## Crystals that contain palladium: volume per atom, elastic constant C11 and elastic constant C13

For 10 crystals that contain palladium, the volume per atom, elastic constant C11 and elastic constant C13 below were calculated with MACE-MPA-0 in MACE.

| crystal | volume per atom (Å³) | C11 (GPa) | C13 (GPa) |
|---|---|---|---|
| PdGeO2 (P4/mmm) | 12.4 | 333.4 | 59 |
| Pd4Si3Ge (R3) | 14.6 | 163.1 | 98 |
| Ti4Pd3Ir (P4/mmm) | 15.6 | 187.2 | 115 |
| Pd2PtIrGe2 (P4/nmm) | 16.2 | 178.7 | 126 |
| Fe2NiPd (P4/mmm) | 12.7 | 193.1 | 130 |
| In4CuPd (I422) | 20.5 | 101.5 | 49 |
| Pd4Mo (I4/m) | 15.3 | 276.0 | 166 |
| FePd (R-3m) | 14.1 | 271.0 | 92 |
| TiPdSi (P4/nmm) | 15.6 | 175.2 | 100 |
| Fe5Co2Pd3 (P4/mmm) | 13.1 | 245.7 | 154 |

- Of these, In4CuPd has the largest volume per atom (20.5 Å³) and PdGeO2 the smallest volume per atom (12.4 Å³).
- Crystals with a higher elastic constant C11 mostly have a smaller volume per atom.
- An exception: Pd4Mo has a higher elastic constant C11 than Fe2NiPd (276.0 GPa against 193.1 GPa), and still its volume per atom of 15.3 Å³ is larger than that of Fe2NiPd, 12.7 Å³.
- The tendency fails for Ti4Pd3Ir and Pd4Si3Ge too. With 187.2 GPa against 163.1 GPa, the elastic constant C11 of Ti4Pd3Ir is higher, yet its volume per atom, 15.6 Å³, is larger than the 14.6 Å³ found for Pd4Si3Ge.
- The 3 crystals that contain iron have a mean volume per atom of 13.3 Å³, the others one of 15.7 Å³.